### Maximum shift of a host atom, maximum gap near the Fermi level and outward shift of the neighbours for a set of point defects in crystals that contain sodium

Here you find 8 point defects in crystals that contain sodium. For each of them, the maximum shift of a host atom, maximum gap near the Fermi level and outward shift of the neighbours were calculated with r2SCAN in the unnamed code, and the table shows the results.

```
crystal	crystal structure	defect	max. shift of a host atom (Å)	max. gap near the Fermi level (eV)	mean outward shift of neighbours (Å)
Na2O	antifluorite	Na vacancy, cell of 47 atoms	0.210	2.6	0.17
NaCu7O4	C2/m	O vacancy (4-fold site), cell of 23 atoms	0.399	1.2	-0.31
NaMgAs	P4/nmm	Mg vacancy, cell of 47 atoms	0.236	1.7	0.11
Na3Bi	Fm-3m	Na vacancy (next to 4 Bi and 4 Na), cell of 31 atoms	1.028	0.3	-0.49
Na3ClO	Pm-3m	Cl vacancy, cell of 39 atoms	0.038	2.0	0.04
Na6S5O	P31m	Na vacancy (11-fold site), cell of 35 atoms	0.733	1.3	0.69
NaMgF3	Pnma	F vacancy (4-fold site), cell of 39 atoms	0.070	5.7	0.00
Na3InP2O8	C2/m	Na vacancy (6-fold site), cell of 41 atoms	0.234	4.3	0.09
```

In most cases, the crystals whose maximum shift of a host atom is larger are those whose maximum gap near the Fermi level is smaller. Not every pair fits. Take the Na vacancy in Na3InP2O8 (maximum shift of a host atom 0.234 Å, maximum gap near the Fermi level 4.3 eV) and the Cl vacancy in Na3ClO (maximum shift of a host atom 0.038 Å, maximum gap near the Fermi level 2.0 eV): the Na vacancy in Na3InP2O8 has the larger maximum shift of a host atom, yet its maximum gap near the Fermi level is larger.